**Computed gap between filled and empty levels and defect formation energy of oxygen interstitials**

Here you will find calculated values of the gap between filled and empty levels and defect formation energy for 11 oxygen interstitials. The calculations were done with PBEsol in Quantum ESPRESSO.

| crystal | crystal structure | defect | gap between filled and empty levels (eV) | defect formation energy (eV) |
|---|---|---|---|---|
| ZnCdO2 | R3m | O interstitial, cell of 29 atoms | 0.000 | 0.98 |
| ZnIn4CdO8 | F-43m | O interstitial, cell of 29 atoms | 0.278 | 1.45 |
| MgZn5O6 | P3m1 | O interstitial, cell of 37 atoms | 0.771 | 1.58 |
| AlSb | zinc blende | O interstitial, cell of 55 atoms | 1.082 | -1.98 |
| ScZnInO4 | R3m | O interstitial, +3% biaxial strain in the (0001) plane, cell of 29 atoms | 1.438 | 0.72 |
| Ge3N4 | P31c | O interstitial, cell of 29 atoms | 2.263 | 1.12 |
| Al2GaInO6 | Cm | O interstitial, cell of 31 atoms | 2.640 | 1.91 |
| Al2O3 | C2/m | O interstitial, cell of 31 atoms | 3.491 | 2.09 |
| K2GeF6 | P-3m1 | O interstitial, cell of 28 atoms | 3.624 | 2.58 |
| Li2Si2O5 | Ccc2 | O interstitial, cell of 37 atoms | 3.707 | 1.54 |
| Y2O3 | P-3m1 | O interstitial, cell of 31 atoms | 3.922 | 0.42 |

The O interstitial in Y2O3 has the largest gap between filled and empty levels in this set, 3.922 eV, while the O interstitial in ZnCdO2 has the smallest, 0.000 eV. There is no clear connection between the defect formation energy and the gap between filled and empty levels among these crystals. The 4 crystals that contain zinc have a mean gap between filled and empty levels of 0.622 eV, and the others one of 2.961 eV. Defect energies are given for neutral defects, with atoms exchanged with the pure elements.